## Overview of mean nearest-neighbour distance and density of states near the Fermi level for films with (010) faces

Here we collect 7 films with (010) faces and their mean nearest-neighbour distance and density of states near the Fermi level. Every value was calculated with PBE, using CP2K 2026.2.

| crystal | crystal structure | film | mean nearest-neighbour distance (Å) | DOS within 0.2 eV of the Fermi level (states/eV per atom) |
|---|---|---|---|---|
| Pd2Ir(010) | Cmmm | 11.6 Å | 2.71 | 1.69 |
| BaSr(010) | – | 13 Å, Ba at the surface | 4.13 | 1.23 |
| TiMo(010) | Cmmm | 9.3 Å | 2.68 | 1.18 |
| TiIrSi2(010) | – | 9 Å, Si at the surface | 2.40 | 0.70 |
| TiIr2WO8(010) | Immm | 9.7 Å | 1.93 | 0.70 |
| NiPd2IrGe2(010) | P2_1/m | 5.7 Å | 2.45 | 0.61 |
| Hf3Sn3Se2O10(010) | – | 10 Å, Se at the surface | 2.11 | 0.08 |

On the whole, the mean nearest-neighbour distance and the density of states near the Fermi level go up together: a larger mean nearest-neighbour distance tends to come with a higher density of states near the Fermi level. NiPd2IrGe2(010) and TiIr2WO8(010) go the other way. Although the mean nearest-neighbour distance of NiPd2IrGe2(010) (2.45 Å) is larger than that of TiIr2WO8(010) (1.93 Å), the density of states near the Fermi level of NiPd2IrGe2(010) (0.61 states/eV per atom) is lower than that of TiIr2WO8(010) (0.70 states/eV per atom). In terms of density of states near the Fermi level, Hf3Sn3Se2O10(010) sits at the low end with 0.08 states/eV per atom and Pd2Ir(010) at the high end with 1.69 states/eV per atom.